The table below covers 6 sheets that contain germanium. For each one it gives the minimum direct gap and electron affinity as I computed them with LDA in GPAW 26.7.0. The crystal structures come from a prior rVV10 relaxation.

| crystal | form | minimum direct gap (eV) | electron affinity (eV) |
|---|---|---|---|
| Ge2SeS | 4 layers | 1.1 | 3.9 |
| Al2Ge2Se5 | single layer | 1.0 | 5.4 |
| GeSnF4 | 2 layers | 3.9 | 2.9 |
| Ge3SnI8 | 2 layers | 2.0 | 3.9 |
| GeS | 2 layers | 1.5 | 3.8 |
| GeSe | 2 layers | 1.0 | 3.9 |

I see a tendency for a larger minimum direct gap to come with a smaller electron affinity, with a few entries that don't follow it. One case that doesn't fit is Ge3SnI8 compared with GeS. The minimum direct gap of Ge3SnI8 is 2.0 eV and that of GeS is 1.5 eV, but the electron affinity of Ge3SnI8 (3.9 eV) is larger than the 3.8 eV of GeS. Taking only the 3 crystals that contain selenium, the average minimum direct gap is 1.0 eV. The remaining crystals average 2.5 eV.